Results for point defects in crystals that contain phosphorus: change in volume per atom and distance to the site's neighbours

Here are the change in volume per atom and distance to the site's neighbours of 6 point defects in crystals that contain phosphorus. None of these values is taken from experiment: each comes from my own optB88-vdW calculation in SIESTA.

```
crystal,crystal structure,defect,change in volume (%),mean distance to neighbours (Å)
Li2AgP,P6_3/mmc,25% Cd,5.9,2.962
TaNbP2,Imm2,8.33% Ge,1.0,2.595
AlInSbP,Cm,"Si-doped, cell of 24 atoms",0.2,2.486
AlGa3P2N2,P3m1,12.5% S,4.5,2.427
Li2MnCoP2,P-4m2,"Zn-doped, cell of 48 atoms",0.7,2.417
CdSiP2,I-42d,"Fe-doped, cell of 40 atoms",-1.4,2.367
```

The change in volume per atom is largest for Li2AgP with 25% Cd, with 5.9 %, and smallest for Fe-doped CdSiP2, with -1.4 %. Crystals with a larger distance to the site's neighbours mostly have a larger change in volume per atom as well. I note an exception in TaNbP2 with 8.33% Ge and AlGa3P2N2 with 12.5% S: TaNbP2 with 8.33% Ge has the larger distance to the site's neighbours (2.595 Å, against 2.427 Å for AlGa3P2N2 with 12.5% S), while its change in volume per atom of 1.0 % is smaller than the 4.5 % of AlGa3P2N2 with 12.5% S.